## Table of density of states near the Fermi level and volume per atom for crystals that contain gallium

For 10 crystals that contain gallium, the density of states near the Fermi level and volume per atom were calculated with PBE, using VASP, and are collected in the following table. Unlike the other columns, the mean atomic mass follows from the formula and not from the calculations.

| crystal | structure | DOS within 0.2 eV of the Fermi level (states/eV per atom) | volume per atom (Å³) | mean atomic mass (u) |
|---|---|---|---|---|
| GaNi5Hg4 | P4/m | 0.605 | 15.2 | 116.55 |
| VGaSnC | P3m1 | 0.599 | 17.3 | 62.85 |
| AlGa2 | I4/mmm | 0.377 | 17.9 | 55.48 |
| YGaAu | P6_3/mmc | 0.480 | 21.1 | 118.53 |
| ZnGaHgAs2 | P2/m | 0.360 | 22.2 | 97.11 |
| Ga4SbAs5 | Cm | 0.108 | 24.8 | 77.53 |
| GaCuBTe4 | I-4 | 0.395 | 26.6 | 93.50 |
| AlGa3Sb3P | P3m1 | 0.059 | 27.8 | 79.05 |
| Ga2InSb2P | P3m1 | 0.102 | 28.9 | 88.13 |
| GaTlBi2 | P3m1 | 0.220 | 38.1 | 173.02 |

The density of states near the Fermi level is highest for GaNi5Hg4 (0.605 states/eV per atom) and lowest for AlGa3Sb3P (0.059 states/eV per atom). The volume per atom and the density of states near the Fermi level broadly run in opposite directions: the crystals with a larger volume per atom mostly have a lower density of states near the Fermi level.

Against this tendency, GaCuBTe4 has a larger volume per atom than ZnGaHgAs2 (26.6 Å³ against 22.2 Å³) and still a higher density of states near the Fermi level (0.395 states/eV per atom against 0.360 states/eV per atom). A further exception is found for GaTlBi2 and AlGa3Sb3P: GaTlBi2 has the larger volume per atom (38.1 Å³ against 27.8 Å³), yet its density of states near the Fermi level is higher than that of AlGa3Sb3P (0.220 states/eV per atom against 0.059 states/eV per atom). The mean density of states near the Fermi level is 0.090 states/eV per atom among the 3 crystals that contain antimony and 0.434 states/eV per atom among the others.